## Single layers: band gap, work function and mean nearest-neighbour distance

Calculations with optB88-vdW, performed in SIESTA 5.4.2, provide the band gap, work function and mean nearest-neighbour distance of the 9 single layers gathered in the following table.

```
crystal     band gap (eV)  work function (eV)  mean nearest-neighbour distance (Å)
WMoTe4                0.0               4.662                                2.790
TaS2                  0.0               6.072                                2.490
FeClO                 0.0               6.664                                2.078
ZrHfBi2ICl            0.0               4.452                                2.794
FeCoO4                0.0               7.730                                1.878
ZrHfSb2ICl            0.0               4.678                                2.754
In2Te3                0.0               5.521                                2.978
TaSe2                 0.0               4.987                                2.628
WMoTe2S2              0.0               5.012                                2.567
```

The largest mean nearest-neighbour distance in the table belongs to In2Te3 (2.978 Å), and the smallest to FeCoO4 (1.878 Å). Crystals with a larger mean nearest-neighbour distance tend to have a smaller work function. Not every pair follows this pattern. Although In2Te3 has a larger mean nearest-neighbour distance than ZrHfSb2ICl, 2.978 Å versus 2.754 Å, its work function of 5.521 eV is larger than that of ZrHfSb2ICl, which is 4.678 eV.